**Calculated lattice parameter c, mean nearest-neighbour distance and density for crystals of space group C222 that contain sulfur**

For 9 crystals of space group C222 that contain sulfur, lattice parameter c, mean nearest-neighbour distance and density were calculated with PET-OMat-S using UPET and are tabulated below.

\begin{tabular}{lrrr}
\hline
crystal & c (Å) & mean nearest-neighbour distance (Å) & density (g/cm³) \\
\hline
ZrHfSn2S8 & 7.0047 & 2.55 & 4.0 \\
Fe2SeS & 5.1822 & 2.21 & 5.2 \\
Ge2BiSb3S8 & 7.8300 & 2.73 & 4.9 \\
Hg5TeSe2S2 & 6.2462 & 2.68 & 7.4 \\
Ga3Ge2BiS8 & 7.6114 & 2.48 & 4.7 \\
Sc2GeSnSb2S8 & 7.7140 & 2.62 & 4.0 \\
In3Ge2BiS8 & 7.7890 & 2.62 & 5.0 \\
MgZn4CdSe2S4 & 5.6572 & 2.42 & 4.2 \\
Zr2HfTiS8 & 7.0788 & 2.48 & 3.9 \\
\hline
\end{tabular}

The lattice parameter c is largest for Ge2BiSb3S8 (7.8300 Å) and smallest for Fe2SeS (5.1822 Å). Crystals with a larger lattice parameter c mostly have a larger mean nearest-neighbour distance.

The trend does not hold for Ga3Ge2BiS8 and Hg5TeSe2S2. Ga3Ge2BiS8 has the larger lattice parameter c, 7.6114 Å against 6.2462 Å, but its mean nearest-neighbour distance is smaller, 2.48 Å against 2.68 Å. Averaged over the 3 crystals that contain selenium, the lattice parameter c is 5.6952 Å. Over the others it is 7.5046 Å.